Each row gives the calculated maximum shift of a host atom, maximum atomic spin moment and gap between filled and empty levels for one of 7 point defects in crystals that contain bromine. The calculations used PBE, run in VASP 6.6.1.

| crystal | crystal structure | defect | max. shift of a host atom (Å) | max. spin moment of an atom (μB) | gap between filled and empty levels (eV) |
|---|---|---|---|---|---|
| KNaBr2F8 | I422 | Br interstitial, cell of 25 atoms | 1.351 | 0.3 | 0.59 |
| La2I3Br3 | P-6 | La vacancy (next to 3 Br and 6 I), cell of 23 atoms | 1.206 | 0.2 | 0.11 |
| BeBr2 | P3_121 | Br interstitial, cell of 28 atoms | 1.112 | 0.3 | 0.58 |
| MoSBr | F-43m | Br-on-Mo antisite, cell of 24 atoms | 0.589 | 0.1 | 0.00 |
| CsAuBr3 | I4/mmm | Au vacancy (4-fold site), cell of 29 atoms | 0.586 | 0.2 | 0.04 |
| CsRbK2I2Br2 | I-4m2 | K vacancy (next to 4 Br and 2 I), cell of 31 atoms | 0.358 | 0.1 | 0.00 |
| Rb2PtBr6 | Fm-3m | Pt vacancy, cell of 35 atoms | 0.163 | 0.4 | 0.00 |

Where the gap between filled and empty levels is larger, the maximum shift of a host atom is mostly larger too. The Br interstitial in BeBr2 and the La vacancy in La2I3Br3 depart from this. The Br interstitial in BeBr2 has the larger gap between filled and empty levels (0.58 eV against 0.11 eV), yet its maximum shift of a host atom is smaller (1.112 Å against 1.206 Å).